The following entries cover 6 crystals that contain calcium. Their formation energy and band gap are calculated values, obtained with RPBE in VASP.

| crystal | structure | formation energy (eV/atom) | band gap (eV) |
|---|---|---|---|
| CaCd | CsCl type | -0.346 | 0.000 |
| BaCa2PbSe | P4/mmm | -0.853 | 0.000 |
| BaCa2PbO | P4/mmm | -1.294 | 0.000 |
| CaTe | rock salt | -1.629 | 1.755 |
| CaTiAl2O6 | I-42m | -2.635 | 1.325 |
| SrCaTi2O6 | Fm-3m | -2.921 | 1.792 |

As a rule, though not without exceptions, the crystals whose formation energy is higher have the smaller band gap. The tendency does not hold for CaTe and CaTiAl2O6. With a formation energy of -1.629 eV/atom, CaTe exceeds CaTiAl2O6 (-2.635 eV/atom), while its band gap of 1.755 eV is larger than the 1.325 eV of CaTiAl2O6.